Crystals that contain platinum: calculated product of resistivity and mean free path, electron mean free path at 300 K and phonon-limited resistivity at 300 K

The product of resistivity and mean free path, electron mean free path at 300 K and phonon-limited resistivity at 300 K given here for 9 crystals that contain platinum were obtained by calculation, with r2SCAN as the method and the unnamed code as the code.

| crystal | structure | resistivity × mean free path (×10⁻¹⁶ Ω m²) | electron mean free path at 300 K (nm) | resistivity from phonons at 300 K (μΩ cm) |
|---|---|---|---|---|
| Al3Pt2 | P-3m1 | 17.3 | 30.50 | 6.0 |
| CuPt | P4/mmm | 7.0 | 15.42 | 6.0 |
| YPt3 | Cu3Au type | 11.0 | 11.41 | 13.9 |
| PtSnSb | Pmn2_1 | 18.6 | 11.13 | 18.5 |
| PtRhMo2 | Pmm2 | 8.5 | 8.61 | 11.5 |
| AgPtMo2 | Pmm2 | 11.8 | 6.40 | 22.3 |
| PdPt2 | I4/mmm | 4.3 | 5.58 | 10.9 |
| PdPt3 | Cmmm | 4.2 | 5.33 | 11.2 |
| Pt3Rh | Cmmm | 3.7 | 3.85 | 12.1 |

Looking at the product of resistivity and mean free path column, PtSnSb stands at the top with 18.6 ×10⁻¹⁶ Ω m², whereas Pt3Rh, at 3.7 ×10⁻¹⁶ Ω m², has the smallest product of resistivity and mean free path of the table. In general, a larger product of resistivity and mean free path goes along with a longer electron mean free path at 300 K in these crystals, with some exceptions. One exception is AgPtMo2 compared with CuPt. Although the product of resistivity and mean free path of AgPtMo2 is larger, at 11.8 ×10⁻¹⁶ Ω m² against 7.0 ×10⁻¹⁶ Ω m², its electron mean free path at 300 K of 6.40 nm is shorter than the 15.42 nm of CuPt.